### Sheets that contain tellurium and their calculated density of states near the Fermi level and mean nearest-neighbour distance

We consider 18 sheets that contain tellurium. Their density of states near the Fermi level and mean nearest-neighbour distance, given in the table, are results of PBE calculations carried out in CP2K 2026.2.

| crystal | DOS within 0.2 eV of the Fermi level (states/eV per atom) | mean nearest-neighbour distance (Å) |
|---|---|---|
| Ge4Te2SeS5 | 0.24 | 2.458 |
| GaCuTeSe | 0.59 | 2.474 |
| Ge2TeSeS2 | 0.34 | 2.502 |
| Nb2TeSe2S | 0.84 | 2.581 |
| GeSnTeSeS2 | 0.27 | 2.592 |
| NbWTe3S | 0.75 | 2.615 |
| ZrTaTe2S2 | 0.57 | 2.621 |
| CuTe | 0.37 | 2.626 |
| Ta2Nb2TeSe7 | 0.64 | 2.627 |
| TaSnTe2S2 | 0.35 | 2.645 |
| Zr2SnTeSe3S2 | 0.21 | 2.666 |
| NbWTe4 | 0.66 | 2.771 |
| ZrSn2Te4SeS | 0.28 | 2.781 |
| Zr2Te3Se | 0.20 | 2.808 |
| Ga2GeTe4 | 0.26 | 2.811 |
| TaTe2 | 0.73 | 2.816 |
| TiSnTe4 | 0.45 | 2.830 |
| NbSnTe4 | 0.38 | 2.862 |

In this table, the mean nearest-neighbour distance and the density of states near the Fermi level show no clear relation to each other. The mean nearest-neighbour distance is largest for NbSnTe4, which reaches 2.862 Å, and smallest for Ge4Te2SeS5, which has 2.458 Å.